# Crystals that contain scandium and their heat capacity at 300 K, bulk modulus, mean nearest-neighbour distance and transverse speed of sound

The table below lists the heat capacity at 300 K, bulk modulus, mean nearest-neighbour distance and transverse speed of sound of 7 crystals that contain scandium, calculated with PET-OMAD-S in UPET.

| crystal | structure | isobaric heat capacity at 300 K (J/(K·mol of atoms)) | bulk modulus (GPa) | mean nearest-neighbour distance (Å) | transverse speed of sound (km/s) |
|---|---|---|---|---|---|
| Sc3TlB | Pm-3m | 22.63 | 74.22 | 2.5053 | 2.89 |
| Sc2ZrB6 | R-3m | 16.42 | 194.00 | 2.0414 | 6.46 |
| ScCu | CsCl type | 24.28 | 90.34 | 2.7795 | 2.73 |
| ScAs | rock salt | 23.61 | 89.02 | 2.7060 | 3.20 |
| YSc3Ag4 | Im-3m | 24.83 | 80.05 | 2.9746 | 2.11 |
| LiScPd2 | P4/mmm | 23.18 | 102.90 | 2.7232 | 2.44 |
| ScGaPd2 | Heusler | 24.80 | 134.27 | 2.7247 | 1.76 |

Crystals with a higher heat capacity at 300 K mostly have a larger mean nearest-neighbour distance as well. One case against the tendency: ScAs, with a higher heat capacity at 300 K than LiScPd2 (23.61 J/(K·mol of atoms) against 23.18 J/(K·mol of atoms)), has a mean nearest-neighbour distance of 2.7060 Å, which is smaller than the 2.7232 Å of LiScPd2.